For 11 crystals that contain copper, the density, volume per atom and formation energy were calculated with SevenNet-0 using SevenNet 0.13.0 and are given below.

| crystal | structure | density (g/cm³) | volume per atom (Å³) | formation energy (eV/atom) |
|---|---|---|---|---|
| Cu2AgSn | Amm2 | 9.1 | 16.18 | 0.04 |
| Nb4Co7Cu | P2/m | 9.1 | 12.89 | −0.12 |
| Cu2O | P4_32_12 | 6.2 | 12.72 | −0.39 |
| Cu2GeS3 | Cc | 4.4 | 18.78 | −0.33 |
| Ga3CoCu | P3m1 | 7.6 | 14.47 | −0.22 |
| BaYCuAgO5 | P4mm | 6.2 | 14.15 | −1.73 |
| Al5Co3Cu4 | Cmm2 | 5.9 | 13.27 | −0.06 |
| HfZnCu2S4 | I-42m | 5.1 | 20.21 | −0.77 |
| Cu2AgRu | P3m1 | 9.9 | 14.04 | 0.28 |
| LaCuC2O6 | R-3 | 4.4 | 12.14 | −1.81 |
| CoCuAuPt | Pmm2 | 14.8 | 14.39 | 0.03 |

As a rule, crystals whose formation energy is higher also have a higher density. One departure is seen for Cu2GeS3, whose formation energy of −0.33 eV/atom is higher than the −1.73 eV/atom of BaYCuAgO5, while its density of 4.4 g/cm³ is lower than the 6.2 g/cm³ of BaYCuAgO5.

A similar exception is presented by Al5Co3Cu4 in comparison with Ga3CoCu. Although a higher formation energy is computed for Al5Co3Cu4 (−0.06 eV/atom, against −0.22 eV/atom for Ga3CoCu), a density of 5.9 g/cm³ is obtained, which is lower than the value of 7.6 g/cm³ for Ga3CoCu. Crystals that contain cobalt, 4 in number, average 9.3 g/cm³ in density, while the remaining crystals average 6.5 g/cm³.